### Density and net spin moment per atom of crystals that contain gallium

Listed below are the density and net spin moment per atom of 13 crystals that contain gallium. The values were calculated with VASP 6.6.1 at the PBE level.

```
crystal	density (g/cm³)	net moment per atom (μB)
GdGaGe (P-6m2)	7.762	2.326
GaFe2Co (Heusler)	8.333	1.518
Mn3GaFe3Ge (P4mm)	8.132	1.485
EuAl2Ga2 (I4/mmm)	5.652	1.397
GaFe3Bi (R-3m)	9.584	1.266
NdGaGe (P-6m2)	6.950	1.187
Mn2GaAg4Si (R-3m)	8.074	1.017
MgMn6Ga3As3 (P-6m2)	6.942	0.981
MnAlGa2 (Heusler)	5.574	0.942
Cr4GaCuS8 (F-43m)	3.999	0.850
RbGaCuN2 (P-4m2)	4.549	0.180
Ti4Ga2FeCo5 (Amm2)	7.281	0.167
Ga2FeTe4 (P-42m)	5.386	0.000
```

Crystals with a higher density tend to show a larger net spin moment per atom as well. An exception is provided by GaFe3Bi and GdGaGe: GaFe3Bi has the higher density (9.584 g/cm³ against 7.762 g/cm³), yet its net spin moment per atom is smaller (1.266 μB against 2.326 μB).